**Point defects in crystals that contain arsenic: substitution energy, change in volume per atom and distance to the site's neighbours**

Below are rev-vdW-DF2 values of substitution energy, change in volume per atom and distance to the site's neighbours for 6 point defects in crystals that contain arsenic, obtained with VASP 6.6.1.

```
crystal    crystal structure                      defect  substitution energy (eV)  change in volume (%)  mean distance to neighbours (Å)
Bi4As2Se3              P-3m1  Sn-doped, cell of 36 atoms                     0.955                 0.198                            3.064
As4SeS                  P3m1  Br-doped, cell of 36 atoms                    -0.972                 1.583                            2.917
Ge2As2Te5              P-3m1  Sb-doped, cell of 36 atoms                     0.627                -1.442                            2.893
As5P                    Aem2  Te-doped, cell of 36 atoms                     0.266                 0.739                            2.743
CrAsBr                  P3m1  Se-doped, cell of 27 atoms                     0.651                -3.513                            2.412
BAs                 P6_3/mmc   C-doped, cell of 48 atoms                     0.335                -0.604                            1.558
```

Sn-doped Bi4As2Se3 has the highest substitution energy (0.955 eV), Br-doped As4SeS the lowest (-0.972 eV). Crystals with a larger change in volume per atom mostly have a lower substitution energy. Counter to this, the substitution energy of Sn-doped Bi4As2Se3 (0.955 eV) is higher than that of Sb-doped Ge2As2Te5 (0.627 eV), although Sn-doped Bi4As2Se3 has the larger change in volume per atom (0.198 % against -1.442 %). Energies are given for neutral defects, referenced to the pure elements for exchanged atoms.